Band gap, elastic constant C11 and density calculated for crystals of space group P3m1

We calculated the band gap, elastic constant C11 and density of 9 crystals of space group P3m1 with PBE, using GPAW, and collect the results in the table below.

| crystal | band gap (eV) | C11 (GPa) | density (g/cm³) |
|---|---|---|---|
| SiGe3Sn2 | 0.00 | 99.8 | 4.92 |
| AlGaInAs3 | 0.00 | 105.9 | 4.72 |
| Cd3TeSeS | 0.00 | 66.2 | 5.26 |
| Hg3TeSeS | 0.00 | 62.2 | 7.39 |
| Zn3TeSeS | 0.34 | 95.6 | 4.97 |
| AlInAs2 | 0.39 | 101.6 | 4.60 |
| ZnCdHgS3 | 0.50 | 84.0 | 5.41 |
| Zn5CdSeS5 | 1.21 | 102.8 | 4.34 |
| LaYS3 | 2.14 | 93.0 | 4.28 |

Among the crystals considered, AlGaInAs3 has the highest elastic constant C11 (105.9 GPa), whereas Hg3TeSeS has the lowest elastic constant C11 (62.2 GPa). The elastic constant C11 and the density are inversely correlated: where the elastic constant C11 is higher, the density is usually lower. This trend is not without exceptions. AlGaInAs3 has a higher elastic constant C11 than LaYS3 (105.9 GPa against 93.0 GPa), yet its density is higher (4.72 g/cm³ against 4.28 g/cm³). Along the series Zn3TeSeS 95.6 GPa, Cd3TeSeS 66.2 GPa, Hg3TeSeS 62.2 GPa, in which a single element is replaced by the next member down its group, the elastic constant C11 decreases at every step. Averaged over the 3 crystals that contain tellurium, the elastic constant C11 is 74.7 GPa, against 97.8 GPa for the others. Volumes calculated with PBE usually exceed measured values by a small margin, and the densities are correspondingly slightly too low.